I ran HSE06 calculations in VASP for 12 films with (11-20) faces, and the table gives the minimum direct gap and electron affinity that came out of them. All structures come from an earlier relaxation with PBEsol.

```
crystal	crystal structure	film	minimum direct gap (eV)	electron affinity (eV)
PbTe(11-20)	–	11 Å, Pb at the surface	0.172	4.2
CaCd2As2(11-20)	P-3m1	8.7 Å	1.069	3.4
In20Sb2As3P15(11-20)	–	10 Å, Sb at the surface	1.723	3.9
Zn2CdTe2Se(11-20)	P3m1	8.5 Å	2.521	3.4
Si(11-20)	P6_3/mmc	7.6 Å, H-capped	2.666	3.0
Zn3CdHgS5(11-20)	R3m	7.8 Å	2.722	3.9
Ca6Pb4S5F10(11-20)	–	10 Å, Pb at the surface	3.283	2.3
MgCdSe2(11-20)	R3m	4.3 Å	3.380	3.3
SnC(11-20)	wurtzite	7.1 Å, H-capped	3.603	1.7
GaAlN2(11-20)	P3m1	9.4 Å	3.610	3.0
Al2PN(11-20)	P3m1	3.5 Å	3.672	2.8
KLuF4(11-20)	R-3m	5.9 Å	8.300	1.6
```

On the whole, the electron affinity is smaller where the minimum direct gap is larger, though not in every case. GaAlN2(11-20) and Ca6Pb4S5F10(11-20) go against this: with 3.610 eV against 3.283 eV, GaAlN2(11-20) has the larger minimum direct gap, while its electron affinity (3.0 eV) is larger than that of Ca6Pb4S5F10(11-20) (2.3 eV). The largest minimum direct gap in the table belongs to KLuF4(11-20), at 8.300 eV, and the smallest to PbTe(11-20), at 0.172 eV. In minimum direct gap, SnC(11-20) and Al2PN(11-20) are nearly twins (3.603 eV and 3.672 eV). In electron affinity they are not, with 1.7 eV for SnC(11-20) and 2.8 eV for Al2PN(11-20).